## Films with (11-20) faces: surface energy, work function and band gap

For 8 films with (11-20) faces, the surface energy, work function and band gap were calculated with r2SCAN using the unnamed plane-wave code, and the results are collected in the table below.

| crystal | crystal structure | film | surface energy (J/m²) | work function (eV) | band gap (eV) |
|---|---|---|---|---|---|
| MoSi2(11-20) | P6_222 | 8.4 Å | 2.2 | 4.354 | 0.00 |
| Ta2AlC(11-20) | P6_3/mmc | 4.6 Å | 2.8 | 3.860 | 0.00 |
| WMoN2(11-20) | P3m1 | 7.3 Å | 1.4 | 4.129 | 0.00 |
| SiC(11-20) | R3m | 7.7 Å | 3.0 | 4.947 | 0.00 |
| SiSn2Pb(11-20) | R3m | 4.5 Å | 0.6 | 4.337 | 0.00 |
| NiTe(11-20) | NiAs type | 4.0 Å | 0.3 | 4.444 | 0.00 |
| Y2Sc2Si3(11-20) | P-6m2 | 7.1 Å | 1.1 | 3.707 | 0.00 |
| SrPdP(11-20) | P6_3/mmc | 8.2 Å | 1.1 | 3.522 | 0.00 |

The surface energy ranges from 0.3 J/m² for NiTe(11-20) to 3.0 J/m² for SiC(11-20). There is no evident relation in this table between the surface energy of a crystal and its work function.